# Computed density of states near the Fermi level and surface energy for films that contain titanium

We tabulate the density of states near the Fermi level and surface energy for 12 films that contain titanium. Every entry was calculated. The method is r2SCAN+D3(BJ)-ATM, and the program is the unnamed code.

| crystal | crystal structure | film | DOS within 0.2 eV of the Fermi level (states/eV per atom) | surface energy (J/m²) |
|---|---|---|---|---|
| ZrTiC2(110) | P4/mmm | 15.9 Å | 0.14 | 1.8 |
| Ti3MoSi2C6(100) | C2 | 9.7 Å | 0.23 | 1.7 |
| Ti2CN(11-20) | R-3m | 7.5 Å | 0.32 | 3.7 |
| HfTiN2(001) | Pmmn | 5.3 Å | 0.34 | 2.7 |
| Ti4O5(100) | I4/m | 13.3 Å | 0.35 | 1.7 |
| LaTiO3(100) | Pnma | 11.2 Å | 0.42 | 1.5 |
| TiWSi2Ge2(110) | F222 | 4.1 Å | 0.46 | 2.0 |
| HfTiSi3Ge(100) | C2 | 6.5 Å | 0.49 | 2.0 |
| TiGe2(100) | Fddd | 4.9 Å | 0.50 | 1.2 |
| TiIrO4(100) | Cmmm | 9.5 Å | 0.52 | 1.8 |
| TiAl2Ag(110) | P4/mmm | 10.2 Å | 0.60 | 1.7 |
| TiAl2(100) | Cmmm | 7.8 Å | 0.66 | 2.1 |

The density of states near the Fermi level ranges from 0.14 states/eV per atom to 0.66 states/eV per atom. The low end is ZrTiC2(110). The high end is TiAl2(100). The density of states near the Fermi level does not follow the surface energy in any clear way here. 3 crystals contain carbon. Their mean density of states near the Fermi level is 0.23 states/eV per atom. The mean for the others is 0.48 states/eV per atom.